This table holds calculated density and mean nearest-neighbour distance for 10 crystals of two elements. The method is PET-OMat-S+D3(BJ), and the program is UPET 0.3.1. Mean atomic mass is given for reference. It is determined by the formula, not computed.

| crystal | mean atomic mass (u) | density (g/cm³) | mean nearest-neighbour distance (Å) |
|---|---|---|---|
| Na2S3 (Cmc2_1) | 28.43 | 2.3 | 2.41 |
| SnS2 (Pa-3) | 60.94 | 4.8 | 2.59 |
| SeS (P2) | 55.52 | 3.8 | 2.19 |
| BaCl2 (P-62m) | 69.41 | 3.9 | 3.15 |
| FeB2 (Pnma) | 25.82 | 6.1 | 1.83 |
| ZrO2 (P4_2/mnm) | 41.07 | 5.3 | 2.11 |
| FeSi (P2_13) | 41.97 | 6.5 | 2.25 |
| CsBr (CsCl type) | 106.41 | 4.4 | 3.73 |
| SnO2 (Pccn) | 50.24 | 4.5 | 1.96 |
| BeSe (zinc blende) | 43.99 | 4.4 | 2.21 |

Crystals with a higher mean atomic mass mostly have a larger mean nearest-neighbour distance too. Compare SnO2 and Na2S3. The mean atomic mass of SnO2 is higher, 50.24 u against 28.43 u, but its mean nearest-neighbour distance is smaller: 1.96 Å against 2.41 Å. SeS and FeSi also break the tendency. SeS has the higher mean atomic mass of the two, 55.52 u against 41.97 u, while its mean nearest-neighbour distance of 2.19 Å is smaller than the 2.25 Å of FeSi. The mean nearest-neighbour distance ranges from 1.83 Å for FeB2 up to 3.73 Å for CsBr.